None of the values in this table are measured. The density of states near the Fermi level, change in volume per atom, distance to the site's neighbours and substitution energy of these 10 point defects in crystals that contain carbon come from r2SCAN calculations carried out in the unnamed plane-wave code.

| crystal | crystal structure | defect | DOS within 0.4 eV of the Fermi level (states/eV per atom) | change in volume (%) | mean distance to neighbours (Å) | substitution energy (eV) |
|---|---|---|---|---|---|---|
| HfTiCN | R3m | Mo-doped, cell of 28 atoms | 0.25 | -1.161 | 2.24 | 2.360 |
| NbSi5C6 | P3m1 | P-doped, cell of 48 atoms | 0.19 | 2.448 | 2.16 | 1.755 |
| Zr2CN | Pmmm | S-doped, +3% biaxial strain in the (100) plane, cell of 32 atoms | 0.25 | 1.389 | 2.52 | 1.256 |
| Pt2Si3Sn2C3 | P3m1 | B-doped, cell of 40 atoms | 0.22 | 0.328 | 1.95 | 0.642 |
| Zr3HfC4 | Pm-3m | Ti-doped, cell of 32 atoms | 0.13 | -1.308 | 2.29 | 0.522 |
| Ga2Mo2C | P6_3/mmc | Al-doped, cell of 40 atoms | 0.40 | -0.063 | 2.89 | 0.013 |
| Ta2Nb2C3 | R3m | Hf-doped, cell of 28 atoms | 0.33 | 0.833 | 2.21 | -0.374 |
| TiAl2W3C2 | P3m1 | Mo-doped, cell of 32 atoms | 0.42 | 0.030 | 2.14 | -0.466 |
| Si2GeC | P3m1 | P-doped, cell of 36 atoms | 0.18 | -0.637 | 2.25 | -0.735 |
| GeSn6C5 | P3m1 | Ga-doped, cell of 36 atoms | 0.07 | -1.638 | 1.97 | -1.808 |

Sorting the table by substitution energy does not put the distance to the site's neighbours in any recognisable order. All defects here are neutral. Their energies refer to atoms exchanged with the pure elements.